## Sheets that contain sulfur: electron affinity and band gap

The table holds calculated electron affinity and band gap for 7 sheets that contain sulfur. All runs used rev-vdW-DF2 in CP2K. All calculations start from structures relaxed with r2SCAN+D3(BJ).

```
crystal              form  electron affinity (eV)  band gap (eV)
MoSeS        single layer                    4.21          1.552
GaInSeS          2 layers                    4.01          1.524
HfS2         single layer                    5.24          1.376
Ga3In3Se4S2      2 layers                    4.51          1.190
HfSn3S8      single layer                    6.22          0.909
ZrHf3Se3S5   single layer                    5.35          0.794
Hf4TiSnS12       2 layers                    6.10          0.497
```

The largest electron affinity in the table belongs to HfSn3S8, at 6.22 eV, and the smallest to GaInSeS, at 4.01 eV. The electron affinity and the band gap tend to move in opposite directions in this table. Compare MoSeS with GaInSeS: MoSeS has the larger electron affinity (4.21 eV versus 4.01 eV), but a band gap (1.552 eV) that is larger than that of GaInSeS (1.524 eV). Averaged over the 4 crystals that contain hafnium, the electron affinity is 5.73 eV, against 4.24 eV for the rest.